This section reports calculated effective electron mass and effective hole mass for 8 crystals that contain silicon. All values come from GLLB-SC calculations carried out in GPAW 26.7.0. Prior to these calculations, all structures had been relaxed using PBEsol.

```
crystal,electron mass (mₑ),hole mass (mₑ)
HfSi5N8 (Pm),0.970,1.369
SiC3 (Imm2),0.559,0.376
Si5PbC6 (P3m1),0.419,0.698
MgSiAs2 (I-42d),0.360,0.289
SnSiO4 (Cmmm),0.328,1.619
Si3PbC4 (Amm2),0.316,0.398
Mg2SiSnN4 (Pc),0.315,1.376
Si2PbN4 (Imma),0.284,0.639
```

In terms of effective electron mass, HfSi5N8 (0.970 mₑ) and Si2PbN4 (0.284 mₑ) mark the two ends of the range. Within this set, knowing the effective electron mass of a crystal says little about its effective hole mass. The effective hole masses of Si3PbC4 and Mg2SiSnN4, at 0.398 mₑ and 1.376 mₑ, are well apart, even though their effective electron masses are nearly equal at 0.316 mₑ and 0.315 mₑ.